LDA calculations performed in CP2K 2026.2 provide the densities of states near the Fermi level of the 10 crystals that contain scandium collected here. Prior to these calculations, all structures were relaxed with r2SCAN. The mean atomic mass is not a result of the calculations but follows directly from the chemical formula.

```
crystal    structure  mean atomic mass (u)  DOS within 0.2 eV of the Fermi level (states/eV per atom)
Y4ScAs5         I4/m                 77.52                                                      0.123
ScAs       rock salt                 59.94                                                      0.138
Sc5As4Se        I4/m                 60.34                                                      0.229
ScAl2GaP4     P4/mmm                 36.57                                                      0.291
Sc3CoC4         Immm                 30.23                                                      0.398
ScPS2           C2/c                 35.01                                                      0.402
Sc2TiInO6         R3                 34.86                                                      0.451
Sc5GeTe4        I4/m                 80.78                                                      0.639
Sc3O          P6_322                 37.72                                                      1.467
Sc3Al       P6_3/mmc                 40.46                                                      1.584
```

The highest density of states near the Fermi level in the table belongs to Sc3Al (1.584 states/eV per atom), the lowest density of states near the Fermi level to Y4ScAs5 (0.123 states/eV per atom). Within this set, the mean atomic mass gives no useful indication of the density of states near the Fermi level. The 3 crystals that contain arsenic have a mean density of states near the Fermi level of 0.163 states/eV per atom, compared with 0.747 states/eV per atom for the others.